We take 6 crystals that contain nitrogen and compare their elastic constant C13, elastic constant C33, elastic constant C12 and elastic constant C11, calculated with BLYP using SIESTA.

| crystal | structure | C13 (GPa) | C33 (GPa) | C12 (GPa) | C11 (GPa) |
|---|---|---|---|---|---|
| Si3N4 | P6_3/m | 88 | 508.3 | 166.7 | 390.89 |
| AlB2PN2 | P3m1 | 60 | 486.1 | 150.8 | 297.14 |
| AlN | wurtzite | 78 | 368.6 | 109.3 | 365.74 |
| MgTiN2 | P3m1 | 62 | 365.6 | 301.2 | 128.15 |
| MgZrN2 | P3m1 | 56 | 303.7 | 125.5 | 271.69 |
| ScCu2IN2 | I-4m2 | 60 | 141.3 | 124.1 | 148.44 |

Sort by elastic constant C33 and the elastic constant C13 mostly climbs along, though a few crystals step out of line. AlB2PN2 breaks this: its elastic constant C33 is higher than that of MgTiN2, 486.1 GPa against 365.6 GPa, yet its elastic constant C13 is lower, 60 GPa against 62 GPa.

Looking at elastic constant C13, the range runs from 56 GPa for MgZrN2 up to 88 GPa for Si3N4. With elastic constant C33 values of 368.6 GPa and 365.6 GPa, AlN and MgTiN2 are close. Their elastic constants C13, 78 GPa and 62 GPa, are far apart.